For 13 films that contain iron, the table gives the surface energy and net spin moment per atom. The values come from calculations with PBEsol, carried out in the unnamed plane-wave code.

```
crystal          crystal structure    film  surface energy (J/m²)  net moment per atom (μB)
FeCoTe2(100)                  Imm2   5.9 Å                   0.84                      0.44
HfFe6Ge6(10-11)             P6/mmm  11.3 Å                   1.72                      0.73
FeBi2(101)                  I4/mcm   6.5 Å                   0.51                      0.76
Fe2O3(10-11)                  R-3c   7.8 Å                   1.65                      0.79
Fe3NiSi2(010)                 Amm2   7.8 Å                   1.83                      0.97
FeCoB(110)                    Fmmm   3.6 Å                   2.98                      1.11
FePd(10-10)                   R-3m   5.4 Å                   2.01                      1.66
Fe3Sn(110)                   Fm-3m   8.4 Å                   1.72                      1.76
FeCoNi(11-20)                 P3m1   3.7 Å                   2.71                      1.77
MnFeNiPt(11-20)                R3m   4.0 Å                   2.32                      1.91
FeCo6(11-20)                  R-3m   3.7 Å                   2.88                      1.94
Fe2Ni(010)                    Immm   8.4 Å                   2.72                      2.00
MnFe5(100)                    C2/m   6.8 Å                   3.16                      2.07
```

Of all crystals in the table, MnFe5(100) has the largest net spin moment per atom, at 2.07 μB. The smallest net spin moment per atom belongs to FeCoTe2(100), at 0.44 μB. Where the surface energy is higher, the net spin moment per atom is usually larger too. Compare FeCoB(110) with MnFeNiPt(11-20). The surface energy is 2.98 J/m² for FeCoB(110) and 2.32 J/m² for MnFeNiPt(11-20). The net spin moment per atom, however, is 1.11 μB for FeCoB(110) and 1.91 μB for MnFeNiPt(11-20), so it is smaller for FeCoB(110).